# Ionisation energy, minimum direct gap and electron affinity in a set of films with (11-20) faces

We calculated the ionisation energy, minimum direct gap and electron affinity of 13 films with (11-20) faces with PBE, using SIESTA 5.4.2. The results are summarized in the table. These calculations start from structures that had already been relaxed with PBEsol.

```
crystal,crystal structure,film,ionisation energy (eV),minimum direct gap (eV),electron affinity (eV)
MgCd3Te2S2(11-20),R3m,4.3 Å,5.8,2.5,3.233
TaSiC2(11-20),R3m,6.4 Å,4.0,0.4,3.827
GaInSb2(11-20),P3m1,8.9 Å,4.6,1.2,3.593
KSbO3(11-20),R-3,5.4 Å,5.9,2.5,3.389
ZnS(11-20),P6_3mc,7.6 Å,6.2,3.1,3.114
Ge(11-20),P6_3/mmc,"4.0 Å, H-capped",5.3,3.3,2.403
AlGaIn3As5(11-20),R3m,4.2 Å,5.1,1.9,3.413
SiGe2Sn(11-20),R3m,"8.2 Å, H-capped",4.5,1.3,3.298
ScAlO3(11-20),R3c,5.1 Å,6.3,3.7,2.653
Al2GaIn2P5(11-20),R3m,8.0 Å,5.4,1.6,4.019
ScInN2(11-20),R-3m,9.8 Å,4.0,0.5,3.522
ZnSiN2(11-20),R3m,6.1 Å,5.6,1.6,4.091
Al3In2As5(11-20),R3m,4.1 Å,5.3,2.0,3.443
```

On the whole, the electron affinity and the minimum direct gap move in opposite directions: a larger electron affinity mostly goes with a smaller minimum direct gap. For ZnSiN2(11-20) and ScInN2(11-20), the relation is reversed. The electron affinity of ZnSiN2(11-20) is larger (4.091 eV against 3.522 eV), but its minimum direct gap is larger (1.6 eV against 0.5 eV). The 3 crystals that contain silicon have a mean electron affinity of 3.739 eV, while the others have a mean of 3.278 eV.